Screening of crystals that contain silicon: density, bulk modulus and shear modulus

Calculations with PET-OMat-S in UPET provided the density, bulk modulus and shear modulus of 9 crystals that contain silicon, which are presented in the following table.

| crystal | density (g/cm³) | bulk modulus (GPa) | shear modulus (GPa) |
|---|---|---|---|
| NbSi3C4 (Cmmm) | 4.995 | 222.13 | 118 |
| MoSiGe (Pmn2_1) | 7.181 | 165.35 | 108 |
| ZrHfMo2Si2 (Pmc2_1) | 8.536 | 177.45 | 108 |
| PdPtIr2Si4 (Pm) | 11.117 | 185.65 | 82 |
| Zr4Pd3PtSi3Ge (Pm) | 8.540 | 158.61 | 81 |
| TiWSi4 (Amm2) | 6.718 | 150.86 | 70 |
| Zr2V2SiGe (P4mm) | 6.374 | 147.16 | 53 |
| ZrVSiC (R3m) | 5.444 | 152.12 | 48 |
| Ti2SiN (R-3m) | 4.523 | 164.01 | 40 |

With a shear modulus of 118 GPa, NbSi3C4 stands at the top of the set. Ti2SiN stands at the bottom, with 40 GPa. A positive relation between bulk modulus and shear modulus is apparent. Crystals whose bulk modulus is higher generally have a higher shear modulus, though not in every case. Ti2SiN and TiWSi4 go against this tendency. Ti2SiN has the higher bulk modulus of the two (164.01 GPa against 150.86 GPa). Yet its shear modulus is lower: 40 GPa against 70 GPa. MoSiGe and Ti2SiN have nearly the same bulk modulus (165.35 GPa and 164.01 GPa), yet their shear modulus values differ clearly, at 108 GPa against 40 GPa.